Using HSE06 calculations run in VASP, the band gaps were determined for 8 crystals that contain oxygen. The results are shown below. Structural relaxation had been carried out with r2SCAN before the properties were calculated. Of the quantities in the table, the mean atomic mass is the one that follows from the formula rather than from a calculation.

```
crystal           mean atomic mass (u)  band gap (eV)
BaO (NiAs type)                   76.7            3.8
WSO2 (P4/mmm)                     62.0            0.0
MgTa2O6 (Cmmm)                    53.6            4.0
YGaIn2O6 (P-6m2)                  48.4            3.1
BaRu2O6 (P-31m)                   48.4            0.0
Na3SbO4 (P-43n)                   31.8            4.1
YScAl2O6 (P-3m1)                  28.4            5.7
SnC3O8 (C2)                       23.6            4.8
```

Sorting the crystals by band gap reveals a general tendency for the mean atomic mass to be lower where the band gap is larger. Comparing BaO with BaRu2O6 shows a departure from the tendency: BaO has the larger band gap (3.8 eV versus 0.0 eV) but the higher mean atomic mass (76.7 u versus 48.4 u).